**On the density of states near the Fermi level and volume per atom of crystals that contain lead**

In this section we turn to 17 crystals that contain lead, whose density of states near the Fermi level and volume per atom were calculated with optB88-vdW using SIESTA and are set out in the table below.

| crystal | structure | DOS within 0.2 eV of the Fermi level (states/eV per atom) | volume per atom (Å³) |
|---|---|---|---|
| CaRu2PbO6 | I-42m | 0.641 | 12.188 |
| TiMoPb2O6 | Fm-3m | 0.404 | 12.745 |
| TaPbO3 | cubic perovskite | 0.432 | 13.552 |
| SrNb2PbO6 | P4/mmm | 0.323 | 13.552 |
| AlCu6Pb | Pmm2 | 0.294 | 14.213 |
| ZrNbPb2O6 | Pmm2 | 0.374 | 14.249 |
| Li2PbAsN | P4/mmm | 0.648 | 17.074 |
| Rh3Pb2S2 | R-3m | 0.519 | 19.929 |
| GePb4C3 | Cm | 0.343 | 21.623 |
| LaIr3Pb2 | P6/mmm | 0.560 | 22.044 |
| RhPb | P6/mmm | 0.410 | 22.102 |
| PtPb | P6/mmm | 0.759 | 24.562 |
| CaGeSnPb5O2 | Amm2 | 0.300 | 25.325 |
| NaPb | P4/mmm | 0.481 | 28.685 |
| MgPb3 | P-6m2 | 0.482 | 30.212 |
| SnPb | I-4m2 | 0.598 | 31.616 |
| PbBi | P4/mmm | 0.535 | 33.121 |

Of the crystals listed, PbBi has the largest volume per atom, 33.121 Å³, and CaRu2PbO6 the smallest, at 12.188 Å³. As far as this set of crystals is concerned, the density of states near the Fermi level gives no clear indication of the volume per atom. Grouping the crystals shows a mean volume per atom of 15.268 Å³ for the 6 that contain oxygen, set against 24.107 Å³ for all the others.